## Calculated band gaps for crystals that contain tin

We calculated band gaps for 8 crystals that contain tin. The runs used r2SCAN in VASP. Results are in the table. Structures were not relaxed in these runs. They had been relaxed earlier with PBE. The mean atomic mass is not a calculated result. It follows from the formula.

```
crystal     structure  band gap (eV)  mean atomic mass (u)
BaZrSnPbO6      F-43m          3.593                  65.0
Hf3SnO8          Amm2          3.351                  65.2
ZrSnO4          P-4m2          2.227                  45.7
CaSn2PbO6      P4/mmm          1.986                  58.1
HfSi2SnS8        Pmmm          0.000                  50.8
Si5Sn2Pb         Cmm2          0.000                  73.1
MoSnO4           Cmmm          0.000                  46.4
Sn5Bi            R-3m          0.000                 133.8
```

ZrSnO4 (45.7 u) and MoSnO4 (46.4 u) are close in mean atomic mass. Their band gap values, 2.227 eV and 0.000 eV, are well apart. The band gap does not follow the mean atomic mass in any clear way in this set. Grouped by whether they contain oxygen: mean band gap is 2.231 eV for the 5 that do and 0.000 eV for those that do not.